**Substitution energy, distance to the site's neighbours and change in volume per atom for a set of chlorine-doped crystals that contain sulfur**

This table holds calculated values of the substitution energy, distance to the site's neighbours and change in volume per atom for 14 chlorine-doped crystals that contain sulfur, obtained with PET-OMAD-S in UPET 0.3.1.

<table>
<tr><th>crystal</th><th>crystal structure</th><th>defect</th><th>substitution energy (eV)</th><th>mean distance to neighbours (Å)</th><th>change in volume (%)</th></tr>
<tr><td>Pb2SeS</td><td>P4/mmm</td><td>Cl-doped, +0.75% biaxial strain in the (001) plane, cell of 32 atoms</td><td>-0.42</td><td>3.1004</td><td>0.3</td></tr>
<tr><td>PbS</td><td>rock salt</td><td>Cl-doped, cell of 32 atoms</td><td>-0.38</td><td>3.0808</td><td>0.7</td></tr>
<tr><td>Ag2HgSnSe2S2</td><td>C2</td><td>Cl-doped, cell of 32 atoms</td><td>-0.27</td><td>2.9791</td><td>1.3</td></tr>
<tr><td>Cd4Te3S</td><td>Pmm2</td><td>Cl-doped, cell of 32 atoms</td><td>-0.04</td><td>2.9069</td><td>1.9</td></tr>
<tr><td>CdS</td><td>zinc blende</td><td>Cl-doped, cell of 32 atoms</td><td>0.00</td><td>2.7489</td><td>1.2</td></tr>
<tr><td>ZnHgS2</td><td>P6_3mc</td><td>Cl-doped, cell of 32 atoms</td><td>0.08</td><td>2.7369</td><td>1.7</td></tr>
<tr><td>Zn5CdS6</td><td>P3m1</td><td>Cl-doped, cell of 36 atoms</td><td>0.77</td><td>2.6438</td><td>1.5</td></tr>
<tr><td>Zn2SeS</td><td>P-4m2</td><td>Cl-doped, cell of 32 atoms</td><td>0.64</td><td>2.5775</td><td>1.5</td></tr>
<tr><td>ZnS</td><td>P6_3mc</td><td>Cl-doped, cell of 36 atoms</td><td>0.86</td><td>2.5494</td><td>1.2</td></tr>
<tr><td>TiS</td><td>WC type</td><td>Cl-doped, cell of 54 atoms</td><td>1.42</td><td>2.4731</td><td>0.1</td></tr>
<tr><td>Rh3Pb2S2</td><td>R-3m</td><td>Cl-doped, cell of 28 atoms</td><td>0.45</td><td>2.4359</td><td>0.9</td></tr>
<tr><td>Cu2S</td><td>I4_1/amd</td><td>Cl-doped, +0.75% biaxial strain in the (001) plane, cell of 24 atoms</td><td>0.90</td><td>2.3631</td><td>1.1</td></tr>
<tr><td>MoCS</td><td>Cmc2_1</td><td>Cl-doped, cell of 36 atoms</td><td>2.26</td><td>2.1339</td><td>0.7</td></tr>
<tr><td>CuS2</td><td>Pa-3</td><td>Cl-doped, cell of 24 atoms</td><td>0.51</td><td>2.1191</td><td>0.8</td></tr>
</table>

Cl-doped MoCS has the highest substitution energy in the table, 2.26 eV, and Cl-doped Pb2SeS has the lowest, -0.42 eV. In most cases, a crystal with a higher substitution energy has a smaller distance to the site's neighbours.

Cl-doped TiS and Cl-doped CuS2 go against this tendency: Cl-doped TiS has the higher substitution energy (1.42 eV against 0.51 eV), yet its distance to the site's neighbours is larger (2.4731 Å against 2.1191 Å). The mean substitution energy is -0.12 eV among the 3 crystals that contain lead and 0.65 eV among the others. Defect energies refer to neutral defects, with atoms exchanged with the pure elements.